### Crystals that contain aluminium: density and volume per atom

The density and volume per atom below are computed values. We got them with PBE in VASP, for 10 crystals that contain aluminium.

```
crystal  structure  density (g/cm³)  volume per atom (Å³)
AlC3     ReO3 type              1.7                 15.20
V3Al13        Imm2              3.4                 15.40
TaAl3N4      Pm-3m              7.0                  9.38
HfAlO       P4/nmm              8.6                 14.18
BaSrAl4      F-43m              3.7                 24.88
AlAs4        P-3m1              4.4                 24.70
Al4Cu        Im-3m              3.1                 18.45
Al3BN2        Cmmm              3.0                 11.06
LiAl4O        Cmmm              2.0                 17.73
SrAl3O2       P6mm              2.8                 19.73
```

- For the density, the two ends are HfAlO at 8.6 g/cm³ and AlC3 at 1.7 g/cm³.
- What about the volume per atom and the density? In this table I don't see a clear link between them.
- Density is the mean atomic mass divided by the volume per atom. Take the mass in u and the volume in Å³. Multiply by 1.6605 to get g/cm³.